# Lattice parameter a, maximum zone-centre phonon frequency without LO shift and minimum optical phonon frequency of crystals of space group F-43m that contain oxygen, calculated values

I calculated the lattice parameter a, maximum zone-centre phonon frequency without LO shift and minimum optical phonon frequency of 13 crystals of space group F-43m that contain oxygen with PET-OMat-S in UPET. The results are in the table.

```
crystal     a (Å)  max. phonon at Γ, no LO shift (cm⁻¹)  min. optical phonon at Γ (cm⁻¹)
BaSrZrVO6   8.155                                 774.0                            -42.1
CsLaTaFeO6  8.150                                 764.8                           -180.5
SrCaHfAlO6  7.911                                 800.3                           -125.5
KLaTaFeO6   7.918                                 833.4                           -155.1
RbClO4      7.820                                1014.3                            -42.7
SrMgZrVO6   7.993                                 842.8                           -245.8
MgSc4NiO8   8.818                                 604.8                            116.7
CaCr4CoO8   8.663                                 686.0                            180.7
Cr4CdCoO8   8.632                                 687.4                            144.1
KClO4       7.644                                1016.1                            -75.9
LaTlCdMoO6  8.313                                 797.4                           -235.6
LaMnTlMoO6  8.139                                 743.9                           -202.3
AlGaRu4O8   8.513                                 623.6                            150.6
```

Of the crystals in the table, MgSc4NiO8 has the largest lattice parameter a, 8.818 Å, and KClO4 the smallest lattice parameter a, 7.644 Å. In most cases, the crystal with the larger lattice parameter a has the lower maximum zone-centre phonon frequency without LO shift. Compare LaTlCdMoO6 with LaMnTlMoO6: lattice parameter an 8.313 Å against 8.139 Å, maximum zone-centre phonon frequency without LO shift 797.4 cm⁻¹ against 743.9 cm⁻¹. The lattice parameter a of LaTlCdMoO6 is larger, and still its maximum zone-centre phonon frequency without LO shift is higher.

A negative entry among the phonon frequencies is how the table marks an imaginary frequency, and it means the structure is not stable as given. These results say nothing about whether every crystal here can be made, and some exist only on paper.